### Films that contain germanium and their calculated surface energy and mean nearest-neighbour distance

Listed below are the surface energy and mean nearest-neighbour distance of 12 films that contain germanium, as calculated in the unnamed code with r2SCAN.

| crystal | crystal structure | film | surface energy (J/m²) | mean nearest-neighbour distance (Å) |
|---|---|---|---|---|
| GeSb2Te4(10-11) | R-3m | 11.0 Å | 0.2 | 2.8545 |
| GePb4C3(11-20) | P3m1 | 9.8 Å | 0.6 | 2.3016 |
| BaPdSiGe2(100) | I4mm | 9.0 Å | 0.8 | 2.6791 |
| ZrGeTe(100) | P4/nmm | 3.8 Å | 0.8 | 2.7365 |
| Si3Ge4C(11-20) | R3m | 5.6 Å | 0.8 | 2.2127 |
| Ag2GeO3(100) | Pmmn | 4.6 Å | 0.9 | 1.8706 |
| SrAlGe(11-20) | P-6m2 | 6.4 Å | 0.9 | 2.7369 |
| CaNiGe(100) | P4/nmm | 10.3 Å | 1.0 | 2.5175 |
| HfCo4Ge6(001) | I-42m | 8.5 Å | 1.3 | 2.3426 |
| Zr6GeBi2(10-10) | P-62m | 6.6 Å | 1.3 | 2.8208 |
| HfTiSi2Ge2(110) | F222 | 6.4 Å | 1.5 | 2.5054 |
| Zr2TaGe2(101) | P4/mbm | 9.9 Å | 2.3 | 2.6554 |

The mean nearest-neighbour distance ranges from 1.8706 Å for Ag2GeO3(100) to 2.8545 Å for GeSb2Te4(10-11). There is no evident relation in this table between the mean nearest-neighbour distance of a crystal and its surface energy. In mean nearest-neighbour distance, BaPdSiGe2(100) and Zr2TaGe2(101) are almost equal, at 2.6791 Å and 2.6554 Å. In surface energy, by contrast, they differ distinctly, at 0.8 J/m² and 2.3 J/m².